The table holds 12 crystals of four elements. It lists their densities of states near the Fermi level. GPAW 26.7.0 was used to compute these with rSCAN. The geometry of each crystal was first relaxed with PBEsol. The mean atomic mass is a property of the formula. The calculations do not produce it.

| crystal | DOS within 0.2 eV of the Fermi level (states/eV per atom) | mean atomic mass (u) |
|---|---|---|
| NiPtIrRu (Pmmm) | 1.47 | 136.77 |
| CeNi2B2C (I4/mmm) | 0.90 | 48.52 |
| HfAlTlAs2 (P-4m2) | 0.66 | 111.94 |
| CoNiPtRu (Pmmm) | 0.64 | 103.44 |
| YNi2B2C (I4/mmm) | 0.44 | 39.99 |
| TaVSi2Ge2 (C2) | 0.42 | 72.22 |
| TaNb2CN2 (P-6m2) | 0.39 | 67.80 |
| CuAgPdSn (F-43m) | 0.30 | 99.14 |
| Pd2Pt2Si3Ge (Pm) | 0.25 | 94.99 |
| CuAgAuSn (F-43m) | 0.22 | 121.77 |
| CdGeB2C (Pmn2_1) | 0.16 | 43.73 |
| Ga3SbAs3P (Pm) | 0.13 | 73.33 |

Knowing the density of states near the Fermi level does not help to predict the mean atomic mass for these crystals.

These results do not tell us whether every crystal here can be made. Some of them exist only on paper.